For 8 crystals that contain oxygen, the band gap, density, mean nearest-neighbour distance and formation energy were calculated in SIESTA at the BLYP level and are listed below.

```
crystal     structure  band gap (eV)  density (g/cm³)  mean nearest-neighbour distance (Å)  formation energy (eV/atom)
CoAgO2           R-3m          0.000              7.2                                 2.14                       −0.85
ZrHfO4         P2_1/c          3.471              7.0                                 2.12                       −3.67
NaLiTa2O6         R32          2.775              6.8                                 2.06                       −2.90
Ba2NbSnO6      P4/mmm          0.000              6.2                                 2.26                       −2.74
NaLiTaNbO6         C2          3.653              4.8                                 2.02                       −2.77
Li3TaO4        Pmn2_1          5.214              4.5                                 1.93                       −2.73
BaHfSi3O9       P-6c2          4.715              4.3                                 1.77                       −3.14
BPO4              I-4          7.284              2.7                                 1.50                       −2.24
```

By and large, band gap decreases as mean nearest-neighbour distance increases across these crystals. Against the tendency, ZrHfO4 shows a larger mean nearest-neighbour distance than NaLiTa2O6 (2.12 Å vs. 2.06 Å), while its band gap is larger (3.471 eV vs. 2.775 eV). Mean nearest-neighbour distance ranges from 1.50 Å for BPO4 up to 2.26 Å for Ba2NbSnO6. For CoAgO2 and ZrHfO4, mean nearest-neighbour distance is almost identical at 2.14 Å and 2.12 Å, whereas band gap differs clearly, at 0.000 eV and 3.471 eV.